Here are transverse speed of sound, formation energy, mean nearest-neighbour distance and longitudinal speed of sound for 19 crystals that contain tungsten. None of these are measured. They were calculated with PET-OMat-S in UPET 0.3.1.

| crystal | transverse speed of sound (km/s) | formation energy (eV/atom) | mean nearest-neighbour distance (Å) | longitudinal speed of sound (km/s) |
|---|---|---|---|---|
| WMoGe (R3m) | 2.3 | 0.2536 | 2.6789 | 4.5 |
| Nb6W (Fmmm) | 1.6 | -0.0036 | 2.8134 | 4.7 |
| CoPdPtW (Pmmm) | 2.6 | 0.0285 | 2.6923 | 4.9 |
| NbReW2 (P4mm) | 2.8 | -0.0837 | 2.7592 | 5.2 |
| CoNi2W2Si4 (P3m1) | 2.5 | -0.0291 | 2.3616 | 5.4 |
| RhW (P4/mmm) | 3.0 | -0.1613 | 2.7557 | 5.5 |
| Cr5W3 (Cmm2) | 3.2 | 0.1153 | 2.4973 | 5.7 |
| TaRu6W (P4/mmm) | 3.1 | -0.1054 | 2.7194 | 5.7 |
| Rh7W (Fm-3m) | 3.3 | -0.1045 | 2.7198 | 5.8 |
| TiAl2Co4W (P4/mmm) | 3.2 | -0.3327 | 2.5388 | 5.9 |
| Hf2WMoN4 (C2/m) | 3.5 | -0.8496 | 2.2233 | 6.2 |
| ZrTaW2Si8 (C222) | 3.8 | -0.3593 | 2.5513 | 6.4 |
| Ta2W2CN3 (Imm2) | 3.7 | -0.6675 | 2.2056 | 6.4 |
| NbWSi4 (Cmmm) | 4.3 | -0.3868 | 2.6588 | 7.0 |
| W2MoSi6 (Immm) | 4.3 | -0.3831 | 2.6078 | 7.0 |
| WMoN2 (P-3m1) | 4.2 | -0.3832 | 2.1877 | 7.2 |
| Nb2W3C2N3 (Pm) | 4.3 | -0.5676 | 2.2067 | 7.3 |
| Zr2Nb2WC5 (R-3m) | 4.3 | -0.5388 | 2.2566 | 7.5 |
| Ti2CrWC4 (R-3m) | 4.4 | -0.4052 | 2.1324 | 7.6 |

The highest formation energy in the table belongs to WMoGe. The lowest belongs to Hf2WMoN4. Sort the crystals by formation energy. The longitudinal speed of sound then mostly falls along the list. So a higher formation energy tends to go with a lower longitudinal speed of sound. WMoN2 and Hf2WMoN4 are one exception. The formation energy of WMoN2 is higher (-0.3832 eV/atom against -0.8496 eV/atom). But its longitudinal speed of sound is higher (7.2 km/s against 6.2 km/s). 4 crystals here contain nitrogen. Their mean formation energy is -0.6170 eV/atom. For the others, it is -0.1664 eV/atom.